This section turns to 15 crystals of space group Cmc2_1, whose band gaps were computed with PBE as implemented in Quantum ESPRESSO and are listed in the table that follows. Structural relaxation had been performed earlier with PBEsol, and the resulting crystal structures were used as they were. Unlike the other columns, the mean atomic mass is not calculated but simply follows from the formula of each crystal.

| crystal | mean atomic mass (u) | band gap (eV) |
|---|---|---|
| Y3GaO6 | 43.2 | 3.88 |
| Li2SiO3 | 15.0 | 5.33 |
| Ge2N2O | 37.9 | 2.82 |
| WP2 | 81.9 | 0.00 |
| K2SiO3 | 25.7 | 3.97 |
| YAl2N3 | 30.8 | 2.31 |
| NiPt3Si4 | 94.5 | 0.00 |
| MoP2 | 52.6 | 0.00 |
| Sc2GaN3 | 33.6 | 1.03 |
| Mg3Se2S | 43.8 | 2.88 |
| In3SbAs2 | 102.7 | 0.00 |
| AlIn2N3 | 49.8 | 0.98 |
| NiAs | 66.8 | 0.00 |
| LaTaO4 | 64.0 | 3.44 |
| ScTaO4 | 48.3 | 3.51 |

On the whole, crystals with a higher mean atomic mass tend to have a smaller band gap, although the tendency is not without exceptions. An exception can be seen in LaTaO4 compared with Sc2GaN3, since LaTaO4 has a higher mean atomic mass (64.0 u as opposed to 33.6 u) but a larger band gap (3.44 eV as opposed to 1.03 eV). Another case runs against the trend. Although the mean atomic mass of ScTaO4 is higher than that of YAl2N3 (48.3 u versus 30.8 u), the band gap of ScTaO4 is larger, at 3.51 eV compared with 2.31 eV.